We ran PBE calculations in the unnamed plane-wave code for 11 crystals that contain iodine. The table shows the resulting band gap, effective hole mass and formation energy.

| crystal | structure | band gap (eV) | hole mass (mₑ) | formation energy (eV/atom) |
|---|---|---|---|---|
| SnAs2H5CI3 | Amm2 | 0.70 | 1.0 | 0.1812 |
| CuAg3I4 | P-43m | 1.10 | 0.5 | −0.3326 |
| SnH5CI3N2 | Amm2 | 0.93 | 0.1 | −0.3956 |
| NaCuAg2I4 | P-42m | 1.40 | 0.7 | −0.5633 |
| CsRbHgPdI6 | P4/nmm | 0.97 | 1.3 | −0.8882 |
| Cs2LiPb3I9 | P-3m1 | 1.53 | 0.2 | −0.9831 |
| K3MoI6 | Fm-3m | 1.40 | 2.2 | −0.9924 |
| Na3SI | Pm-3m | 2.49 | 1.0 | −1.1618 |
| Cs2HgPdICl5 | I4mm | 1.36 | 0.6 | −1.1711 |
| Cs2Pb2I3Cl3 | P-4m2 | 1.89 | 0.3 | −1.3101 |
| Cs2Pb2IBr5 | I4/mmm | 1.66 | 0.2 | −1.3493 |

The formation energy ranges from −1.3493 eV/atom for Cs2Pb2IBr5 to 0.1812 eV/atom for SnAs2H5CI3. In this table, the band gap tends to drop as the formation energy rises. Compare Cs2LiPb3I9 (formation energy −0.9831 eV/atom, band gap 1.53 eV) with Cs2HgPdICl5 (formation energy −1.1711 eV/atom, band gap 1.36 eV). Here the crystal with the higher formation energy has the larger band gap. Compare Na3SI and Cs2HgPdICl5. The formation energy is almost equal (−1.1618 eV/atom and −1.1711 eV/atom). The band gap is clearly different (2.49 eV and 1.36 eV). Among the entries, 5 contain caesium. Their formation energy averages −1.1404 eV/atom, while the other crystals average −0.5441 eV/atom.